## Calculated values for crystals of two elements: densities of states near the Fermi level

For 16 crystals of two elements, the densities of states near the Fermi level were computed with FLEUR using PBE. The values are collected in the table below. The crystal structures had been relaxed beforehand with PBEsol. Strictly speaking, the mean atomic mass is not an outcome of the calculations but a consequence of the composition given by the formula.

\begin{tabular}{lrrr}
\hline
crystal & structure & mean atomic mass (u) & DOS within 0.2 eV of the Fermi level (states/eV per atom) \\
\hline
AgAu4 & C2/m & 179 & 0.3 \\
NbW5 & Cmmm & 169 & 0.4 \\
InAu & CsCl type & 156 & 0.4 \\
WMo & Cmme & 140 & 0.5 \\
InSb & P4/mmm & 118 & 0.5 \\
HgS & P3\_121 & 116 & 0.3 \\
HgS & NiAs type & 116 & 0.2 \\
Cd7Si & P4/mmm & 102 & 0.4 \\
Zr3Ag & Cu3Au type & 95 & 1.3 \\
ZrNb3 & P2/m & 92 & 1.5 \\
Ti3Pt & Pm-3n & 85 & 1.2 \\
Co3Sn2 & R-3m & 83 & 1.1 \\
MgNb3 & Pm-3n & 76 & 1.5 \\
ReB2 & P6\_3/mmc & 69 & 0.2 \\
NbAl2 & P6/mmm & 49 & 0.6 \\
TiC & rock salt & 30 & 0.1 \\
\hline
\end{tabular}

A mean density of states near the Fermi level of 1.0 states/eV per atom holds for the 4 crystals that contain niobium, and one of 0.5 states/eV per atom for all other entries. Ordering the crystals by density of states near the Fermi level does not bring any clear order into their values of mean atomic mass.